## Density and mean nearest-neighbour distance in crystals of three elements

Using the chgnet package and CHGNet 0.3.0, I worked out the density and mean nearest-neighbour distance of 19 crystals of three elements. The results are gathered in the table. The mean atomic mass is not a result of the calculations. I read it off the formula.

| crystal | density (g/cm³) | mean nearest-neighbour distance (Å) | mean atomic mass (u) |
|---|---|---|---|
| MgMnF4 (P4/mmm) | 3.8 | 2.1990 | 25.9 |
| AlCuO2 (P6_3/mmc) | 5.0 | 1.8871 | 30.6 |
| TiGeO4 (I-4m2) | 4.5 | 1.9264 | 30.7 |
| Al2InN3 (P-3m1) | 5.8 | 2.1187 | 35.1 |
| InAlN2 (Pmc2_1) | 5.4 | 1.9764 | 42.5 |
| Sc3In2N5 (R-3m) | 6.0 | 2.2851 | 43.5 |
| HfGeO4 (Pmn2_1) | 7.8 | 1.9674 | 52.5 |
| In6TeO12 (R-3) | 6.9 | 2.0554 | 53.1 |
| KTaO3 (cubic perovskite) | 6.8 | 2.1811 | 53.6 |
| Ni2SiGe (P2_1/m) | 7.0 | 2.3247 | 54.5 |
| AlBiO3 (R3m) | 8.3 | 1.9653 | 56.8 |
| CdZnS2 (P3m1) | 4.3 | 2.4215 | 60.5 |
| Hf3Al3C5 (P6_3/mmc) | 8.5 | 2.1421 | 61.5 |
| LiGa2Ru (Heusler) | 7.2 | 2.6495 | 61.9 |
| Ga5As4P (R3m) | 4.9 | 2.4453 | 67.9 |
| LaCoSi (P4/nmm) | 6.3 | 2.5836 | 75.3 |
| Al2CoIr (P4/mmm) | 10.0 | 2.5223 | 76.3 |
| LiAuSn2 (P-3m1) | 7.7 | 2.7641 | 110.3 |
| Pb2TeS (R-3m) | 7.7 | 3.0833 | 143.5 |

Pb2TeS has the largest mean nearest-neighbour distance here (3.0833 Å), while AlCuO2 sits at the other end with 1.8871 Å. Crystals with a larger mean nearest-neighbour distance mostly turn out to have a higher mean atomic mass as well. The rule does not hold for MgMnF4 compared with AlBiO3. Its mean nearest-neighbour distance is larger (2.1990 Å versus 1.9653 Å), but its mean atomic mass is lower (25.9 u versus 56.8 u).